Density of states near the Fermi level and defect formation energy across oxygen interstitials

This page lists the density of states near the Fermi level and defect formation energy of 10 oxygen interstitials. I calculated all values with PBEsol in VASP.

| crystal | crystal structure | defect | DOS within 0.4 eV of the Fermi level (states/eV per atom) | defect formation energy (eV) |
|---|---|---|---|---|
| Ni3PtSi4 | Amm2 | O interstitial, cell of 33 atoms | 0.3 | -0.630 |
| Al | hcp | O interstitial, cell of 37 atoms | 0.4 | -3.490 |
| Si7C | Amm2 | O interstitial, cell of 33 atoms | 0.1 | -3.154 |
| CrWSi4 | C2/m | O interstitial, cell of 37 atoms | 0.2 | 1.304 |
| Ti2O | CdI2 type | O interstitial, cell of 28 atoms | 0.5 | 1.410 |
| ScNbC2 | R-3m | O interstitial, cell of 29 atoms | 0.2 | 0.313 |
| TiN | Immm | O interstitial, +1% biaxial strain in the (110) plane, cell of 33 atoms | 0.4 | 2.128 |
| CaAl2 | cubic Laves | O interstitial, cell of 25 atoms | 0.5 | -3.887 |
| ZrWCS | P-6m2 | O interstitial, cell of 33 atoms | 0.4 | -0.900 |
| HfTi3N4 | C2/m | O interstitial, cell of 33 atoms | 0.4 | 1.144 |

The highest defect formation energy in the table belongs to the O interstitial in TiN (2.128 eV), the lowest to the O interstitial in CaAl2 (-3.887 eV). In this set, density of states near the Fermi level and defect formation energy do not seem to be related in any clear way. Averaged over the 3 crystals that contain titanium, the defect formation energy is 1.561 eV, against -1.492 eV for the rest.

The defects are neutral, and their energies are for atoms exchanged with the pure elements.